We calculated the mean nearest-neighbour distance and density of 10 crystals of space group Cm with PET-OMAD-S+D3(BJ), using UPET. The results are given in the table. The mean atomic mass needs no calculation. It follows from the formula.

```
crystal,mean atomic mass (u),mean nearest-neighbour distance (Å),density (g/cm³)
Be2BrCl3,34.0,2.04,2.6
GaAlN2,31.2,1.90,4.8
TaNb3P4,72.9,2.49,8.1
W2Se3S,106.1,2.45,9.6
YBi2SbS6,82.1,2.65,5.8
W5Se4S6,95.2,2.42,9.0
Ga3InO6,42.0,1.88,6.2
Mg2Cd2Te3Se,91.9,2.67,5.0
Cs4LiV2AgO8,54.8,2.06,5.0
ScAl2GaB2N6,22.9,1.72,4.1
```

The mean nearest-neighbour distance tends to be larger in crystals whose mean atomic mass is higher. The tendency does not hold for W2Se3S and YBi2SbS6. Although the mean atomic mass of W2Se3S is higher (106.1 u against 82.1 u), its mean nearest-neighbour distance is smaller (2.45 Å against 2.65 Å). Mg2Cd2Te3Se has the largest mean nearest-neighbour distance, at 2.67 Å, and ScAl2GaB2N6 the smallest, at 1.72 Å.